**Calculated distance to the site's neighbours, maximum gap near the Fermi level and change in volume per atom for point defects in crystals that contain oxygen**

Each row gives distance to the site's neighbours, maximum gap near the Fermi level and change in volume per atom for one of 6 point defects in crystals that contain oxygen. The numbers were calculated with r2SCAN+rVV10+SOC, using the unnamed plane-wave code.

```
crystal  crystal structure                      defect  mean distance to neighbours (Å)  max. gap near the Fermi level (eV)  change in volume (%)
TiO2              I4_1/amd                      10% Pd                           1.9780                                 1.9                 0.463
ZnO            zinc blende                    6.25% Pb                           2.3080                                 1.6                 3.556
GaAgO2                R-3m  Pb-doped, cell of 52 atoms                           2.1950                                 0.7                 3.006
NbAlO4                C2/m                    16.7% Ga                           1.9664                                 4.0                 0.966
PbO2                  Pa-3                      25% Ge                           1.9246                                 1.5                -9.034
PbO                 P6_3mc  Bi-doped, cell of 32 atoms                           2.2071                                 1.6                -0.544
```

NbAlO4 with 16.7% Ga has the largest maximum gap near the Fermi level here (4.0 eV). Pb-doped GaAgO2 has the smallest (0.7 eV). The maximum gap near the Fermi level does not follow the distance to the site's neighbours in any obvious way. Compare TiO2 with 10% Pd and NbAlO4 with 16.7% Ga. The distance to the site's neighbours is almost equal (1.9780 Å and 1.9664 Å). The maximum gap near the Fermi level is clearly different (1.9 eV and 4.0 eV).